The table lists the work function, band gap and surface energy of 11 films with (11-20) faces that contain sulfur, calculated with PBE in Quantum ESPRESSO 7.5.

```
crystal,crystal structure,film,work function (eV),band gap (eV),surface energy (J/m²)
Ni2SeS(11-20),P-6m2,3.6 Å,4.84,0.00,0.1
ZnCuSeS(11-20),P3m1,7.6 Å,5.69,0.00,0.4
CrAgS2(11-20),R3m,3.5 Å,4.85,0.00,0.4
Al4P2S3(11-20),P-6m2,11.3 Å,4.87,0.00,0.5
TaS(11-20),WC type,4.9 Å,3.68,0.00,0.9
Nb4CS2N(11-20),P-3m1,5.0 Å,3.77,0.00,1.4
Al2CS(11-20),R-3m,4.8 Å,4.05,0.00,1.6
TiS(11-20),WC type,8.2 Å,3.69,0.00,1.6
ZrS(11-20),WC type,6.9 Å,3.40,0.00,1.7
ZrTiCS(11-20),R3m,5.0 Å,3.61,0.00,1.9
Nb4PC2S(11-20),P-6m2,8.3 Å,4.13,0.00,2.2
```

Crystals with a higher surface energy tend to have a smaller work function. The tendency does not hold for Nb4PC2S(11-20) and TaS(11-20): the surface energy of Nb4PC2S(11-20) is higher (2.2 J/m² against 0.9 J/m²), but its work function, 4.13 eV, is larger than that of TaS(11-20), 3.68 eV. The 4 crystals that contain carbon have a mean surface energy of 1.8 J/m², the others one of 0.8 J/m². Of the crystals listed, Nb4PC2S(11-20) has the highest surface energy, at 2.2 J/m², and Ni2SeS(11-20) the lowest surface energy, at 0.1 J/m².